### Density of states near the Fermi level, mean nearest-neighbour distance and Fermi velocity of elemental crystals

Below are the density of states near the Fermi level, mean nearest-neighbour distance and Fermi velocity of 11 elemental crystals. All values were calculated with rev-vdW-DF2 using Quantum ESPRESSO.

<table>
<tr><th>crystal</th><th>DOS within 0.2 eV of the Fermi level (states/eV per atom)</th><th>mean nearest-neighbour distance (Å)</th><th>mean Fermi velocity (×10⁵ m/s)</th></tr>
<tr><td>Ru (hcp)</td><td>0.8</td><td>2.65</td><td>6.41</td></tr>
<tr><td>Br (Immm)</td><td>0.7</td><td>2.62</td><td>6.86</td></tr>
<tr><td>In (Pm-3m)</td><td>0.6</td><td>3.07</td><td>12.96</td></tr>
<tr><td>Se (Pm-3m)</td><td>0.5</td><td>2.82</td><td>15.95</td></tr>
<tr><td>In (I4/mmm)</td><td>0.5</td><td>3.33</td><td>14.31</td></tr>
<tr><td>Cl (I4/mmm)</td><td>0.4</td><td>2.61</td><td>11.21</td></tr>
<tr><td>Ge (R-3m)</td><td>0.4</td><td>2.50</td><td>7.25</td></tr>
<tr><td>Cd (I4/mmm)</td><td>0.3</td><td>2.93</td><td>14.04</td></tr>
<tr><td>Cu (fcc)</td><td>0.3</td><td>2.53</td><td>11.01</td></tr>
<tr><td>Au (fcc)</td><td>0.3</td><td>2.92</td><td>13.42</td></tr>
<tr><td>P (P-3m1)</td><td>0.2</td><td>2.27</td><td>6.68</td></tr>
</table>

As a rough rule here, the larger the mean nearest-neighbour distance, the higher the Fermi velocity. Compare Ru with Ge. The mean nearest-neighbour distance is larger for Ru (2.65 Å against 2.50 Å), but the Fermi velocity of Ru is lower (6.41 ×10⁵ m/s against 7.25 ×10⁵ m/s). In (I4/mmm) comes out on top for mean nearest-neighbour distance with 3.33 Å, while P sits at the bottom with 2.27 Å. Compare Ru and Cl. Their mean nearest-neighbour distance values, 2.65 Å and 2.61 Å, are nearly equal, whereas their Fermi velocity values, 6.41 ×10⁵ m/s and 11.21 ×10⁵ m/s, are clearly apart.